I ran MACE-MPA-0 calculations in MACE 0.3.16 for 9 crystals that contain oxygen, and the table collects the resulting Young's modulus, mean nearest-neighbour distance and Poisson's ratio.

```
crystal              Young's modulus (GPa)  mean nearest-neighbour distance (Å)  Poisson's ratio
Si2GeSnO8 (Cmmm)                     354.5                               1.8409           0.2447
LiAuIr2O6 (R3)                       124.8                               2.0089           0.3771
Hf2TiNbO8 (I-4m2)                    196.8                               2.1598           0.3711
LuYO3 (P3m1)                         133.1                               2.2505           0.3571
La2MnCdO6 (R3)                       104.8                               2.0713           0.3642
ZrHfCO (R3m)                         269.6                               2.2703           0.2915
Zn3CdSi2Ge2O12 (P1)                  278.3                               1.8796           0.2745
LiTa2AgO6 (R-3)                      206.7                               2.0508           0.2642
HfNbPb2O6 (P4/mmm)                   150.1                               2.2307           0.3484
```

The Poisson's ratio and the Young's modulus broadly run in opposite directions here. A higher Poisson's ratio usually means a lower Young's modulus, though not in every case. The trend does not hold everywhere. Hf2TiNbO8 has a higher Poisson's ratio than LuYO3 (0.3711 vs. 0.3571), and still its Young's modulus (196.8 GPa) is higher than that of LuYO3 (133.1 GPa).